**A table of computed density, volume per atom and formation energy for crystals of space group P3m1 that contain nitrogen**

This table gives computed density, volume per atom and formation energy for 11 crystals of space group P3m1 that contain nitrogen. The calculations used PET-OMAD-S as implemented in UPET.

```
crystal	density (g/cm³)	volume per atom (Å³)	formation energy (eV/atom)
CsAu3IN	7.541	31.735	0.0977
KAu3IN	7.775	27.441	0.1411
AlIn2BN4	5.694	11.792	-0.2551
RbAu3IN	7.822	28.918	0.1266
AlGaIn2N4	6.025	13.174	-0.4417
Al2GaInN4	5.136	11.903	-0.8242
YAlBN3	4.182	11.165	-0.8006
Ga4P3N	4.498	17.806	-0.2777
Al3In3As2N4	5.234	16.691	-0.2712
Ga3InSb2N6	6.392	14.105	0.0123
W5MoN6	13.219	11.506	-0.2562
```

KAu3IN has the highest formation energy in the table, at 0.1411 eV/atom. Al2GaInN4 has the lowest, at -0.8242 eV/atom. A higher formation energy usually goes with a higher density in this set. Compare CsAu3IN with W5MoN6. The formation energy is higher for CsAu3IN (0.0977 eV/atom against -0.2562 eV/atom). The density is lower for CsAu3IN (7.541 g/cm³ against 13.219 g/cm³). Averaged over the 3 crystals that contain iodine, the formation energy is 0.1218 eV/atom. The other crystals give a mean of -0.3893 eV/atom.